# Calculated densities of states near the Fermi level for crystals of two elements

The table below lists densities of states near the Fermi level for 9 crystals of two elements, calculated with WC in PySCF. Structural relaxation was done beforehand with r2SCAN. The mean atomic mass needs no calculation, since it follows from the formula of each crystal.

| crystal | structure | DOS within 0.2 eV of the Fermi level (states/eV per atom) | mean atomic mass (u) |
|---|---|---|---|
| TiCu | P4/nmm | 0.609 | 56 |
| TiAu | P4/nmm | 0.530 | 122 |
| TiAg | P4/nmm | 0.521 | 78 |
| PdPb2 | I4/mcm | 0.504 | 174 |
| AuSb4 | C2/c | 0.497 | 137 |
| Ti2N | rutile | 0.492 | 37 |
| AuSn4 | Ccce | 0.427 | 134 |
| AuPb2 | I4/mcm | 0.382 | 204 |
| Si7Sn | P3m1 | 0.074 | 39 |

Density of states near the Fermi level and mean atomic mass do not appear to be connected in any clear way here. For TiCu 0.609 states/eV per atom, TiAg 0.521 states/eV per atom, TiAu 0.530 states/eV per atom, only one element changes, moving down a group, but the density of states near the Fermi level does not follow a single direction. Averaged over the 4 crystals that contain titanium, the density of states near the Fermi level is 0.538 states/eV per atom. For the rest it is 0.377 states/eV per atom.